Listed in the table are the energy above the bulk, net spin moment per atom and ionisation energy of 7 sheets that contain chromium, computed with PBE+D3(BJ) using the GPAW code.

| crystal | form | energy above the bulk (J/m²) | net moment per atom (μB) | ionisation energy (eV) |
|---|---|---|---|---|
| CrI2 | single layer | 0.28 | 1.3 | 4.439 |
| Cr2SiGeTe6 | single layer | 0.43 | 0.6 | 4.835 |
| CrSiTe3 | single layer | 0.43 | 0.6 | 4.840 |
| CrMoGe2Te6 | single layer | 0.48 | 0.6 | 4.873 |
| CrGeTe3 | 2 layers | 0.45 | 0.6 | 4.876 |
| CrI3 | single layer | 0.27 | 0.8 | 5.680 |
| Mn2CrO6 | 2 layers | 0.28 | 0.9 | 7.204 |

A larger net spin moment per atom and a lower energy above the bulk tend to go together in these crystals, even if not every crystal fits the pattern. Not every pair follows this pattern. Compare CrI2 and CrI3: CrI2 has the larger net spin moment per atom, 1.3 μB to 0.8 μB, and still its energy above the bulk, 0.28 J/m², is higher than the 0.27 J/m² of CrI3. The mean energy above the bulk is 0.45 J/m² for the 4 crystals that contain tellurium and 0.28 J/m² for all other crystals in the table.